Calculated densities of states near the Fermi level for a set of crystals of space group Pmm2

Gathered in the table are 11 crystals of space group Pmm2, together with their densities of states near the Fermi level as calculated with FLEUR using PBEsol. The mean atomic mass requires no calculation, since it is fixed by the formula of each crystal.

\begin{tabular}{lrr}
\hline
crystal & DOS within 0.2 eV of the Fermi level (states/eV per atom) & mean atomic mass (u) \\
\hline
Zr2NbVSi4 & 0.647 & 55 \\
ZrTiW2N4 & 0.479 & 70 \\
Zn3Ga2Pt3 & 0.328 & 115 \\
Cu3AsP & 0.484 & 59 \\
PtRu3 & 1.032 & 125 \\
Cu3Ag3Sn2 & 0.273 & 94 \\
MnCoNi6 & 1.186 & 58 \\
CuAg5Sn2 & 0.270 & 105 \\
Ag3Hg3Sn2 & 0.327 & 145 \\
Ni2AgAu & 1.183 & 106 \\
WMo & 0.545 & 140 \\
\hline
\end{tabular}

Knowing the density of states near the Fermi level of a crystal in this set says little about its mean atomic mass, since the two vary without any evident pattern. A similar density of states near the Fermi level does not guarantee a similar mean atomic mass: MnCoNi6 and Ni2AgAu, with 1.186 states/eV per atom and 1.183 states/eV per atom, have mean atomic masses of 58 u and 106 u. The highest density of states near the Fermi level in the set belongs to MnCoNi6 (1.186 states/eV per atom), and the lowest to CuAg5Sn2 (0.270 states/eV per atom).